# Results for the defect formation energy and maximum shift of a host atom of point defects in crystals that contain silver

Calculations with MACE-MPA-0 in MACE gave the defect formation energy and maximum shift of a host atom for 9 point defects in crystals that contain silver, which are tabulated below.

\begin{tabular}{lrrrr}
\hline
crystal & crystal structure & defect & defect formation energy (eV) & max. shift of a host atom (Å) \\
\hline
Na2CuAgO4 & Amm2 & Ag vacancy, +0.5\% biaxial strain in the (100) plane, cell of 31 atoms & 2.561 & 0.6 \\
Ag3IBr2 & P-3m1 & Ag interstitial, cell of 25 atoms & 0.879 & 0.4 \\
La5AgTe8 & I-4 & Te vacancy (site 1 of 2), cell of 27 atoms & 1.804 & 2.1 \\
NaLiAg2O2 & C2/c & Ag-on-Na antisite, cell of 24 atoms & 1.596 & 0.1 \\
Ag2O & Pn-3m & Ag vacancy, cell of 23 atoms & 0.000 & 0.3 \\
MgZnAg6 & P4/mmm & Zn-on-Mg antisite, cell of 32 atoms & 0.544 & 0.0 \\
Li2Cd4AgAu & R3m & Cd vacancy (next to 1 Ag, 1 Au and 6 Li), cell of 31 atoms & 0.691 & 0.3 \\
ZnAg3 & P6\_3/mmc & Ag-on-Zn antisite, cell of 24 atoms & 0.042 & 0.0 \\
LiAg2Sn & Heusler & Sn-on-Ag antisite, cell of 32 atoms & 0.760 & 0.3 \\
\hline
\end{tabular}

The data showed a general tendency for the defect formation energy to be higher where the maximum shift of a host atom was larger. The comparison of the Ag vacancy in Ag2O with the Ag-on-Na antisite in NaLiAg2O2 ran counter to this: a maximum shift of a host atom of 0.3 Å against 0.1 Å came with a defect formation energy of 0.000 eV against 1.596 eV, so the defect formation energy of the Ag vacancy in Ag2O was lower. The defects were treated as neutral, and their energies refer to atoms exchanged with the pure elements.